For 6 crystals of space group I-42m, we calculated the minimum direct gap and effective hole mass with r2SCAN as implemented in VASP 6.6.1. The calculations used structures that had previously been relaxed with PBE. The mean atomic mass follows from the formula alone and does not come from the calculations.

| crystal | minimum direct gap (eV) | mean atomic mass (u) | hole mass (mₑ) |
|---|---|---|---|
| LuYAl2O6 | 4.38 | 41 | 1.08 |
| Zn2AlCuSe4 | 1.28 | 67 | 0.42 |
| LuScAl2O6 | 3.56 | 37 | 1.09 |
| LaLuAl2O6 | 4.40 | 46 | 1.07 |
| GaInTl2Se4 | 1.04 | 114 | 0.63 |
| ScZn2CuSe4 | 1.73 | 69 | 1.07 |

There is a tendency for the effective hole mass to be smaller where the mean atomic mass is higher. A departure from this pattern appears for GaInTl2Se4 and Zn2AlCuSe4. The mean atomic mass is higher for GaInTl2Se4 (114 u) than for Zn2AlCuSe4 (67 u), yet the effective hole mass is larger for GaInTl2Se4 (0.63 mₑ) than for Zn2AlCuSe4 (0.42 mₑ). Of all crystals listed, LuScAl2O6 has the largest effective hole mass (1.09 mₑ), while Zn2AlCuSe4 has the smallest effective hole mass (0.42 mₑ).